The net spin moments per atom of 6 crystals of space group I4/mcm were calculated with PBE, using FLEUR, and are collected in the table. The mean atomic mass column is obtained from the formula, not from the calculations.

| crystal | net moment per atom (μB) | mean atomic mass (u) |
|---|---|---|
| Co2Ir | 1.276 | 103.36 |
| Ni2Ir | 0.316 | 103.20 |
| Co2Cu | 1.145 | 60.47 |
| Fe5SnB2 | 1.108 | 52.44 |
| SrRuO3 | 0.361 | 47.34 |
| Fe5GeB2 | 1.153 | 46.68 |

The mean atomic mass does not follow the net spin moment per atom in any evident way in these data. The net spin moment per atom ranges from 0.316 μB for Ni2Ir to 1.276 μB for Co2Ir.